**Table of surface energy and mean nearest-neighbour distance for films that contain indium**

Here we collect calculated surface energy and mean nearest-neighbour distance for 8 films that contain indium. The calculations used MACE-MPA-0 and were run in MACE 0.3.16.

```
crystal          crystal structure    film  surface energy (J/m²)  mean nearest-neighbour distance (Å)
InTe(10-10)              NiAs type  11.2 Å                   0.17                               3.0940
In3Sb2As(11-20)               P3m1   9.0 Å                   0.39                               2.7482
In2SbAs(11-20)                 R3m   9.1 Å                   0.39                               2.7035
In2Ag(10-11)                 P-3m1  13.4 Å                   0.47                               2.8679
GaInAs2(11-20)                 R3m   6.3 Å                   0.48                               2.5082
In2CuAgS4(100)                 I-4  11.2 Å                   0.72                               2.3611
Sc2InN3(100)                  C2/m  13.6 Å                   1.02                               2.2347
Sc3InN4(010)                  C2/m   8.0 Å                   2.25                               2.1530
```

The surface energy and the mean nearest-neighbour distance tend to move in opposite directions here: a higher surface energy usually comes with a smaller mean nearest-neighbour distance. Compare In2Ag(10-11) with In2SbAs(11-20). Although In2Ag(10-11) has the higher surface energy (0.47 J/m² versus 0.39 J/m²), its mean nearest-neighbour distance of 2.8679 Å is larger than the 2.7035 Å of In2SbAs(11-20). The surface energy ranges from 0.17 J/m² for InTe(10-10) to 2.25 J/m² for Sc3InN4(010).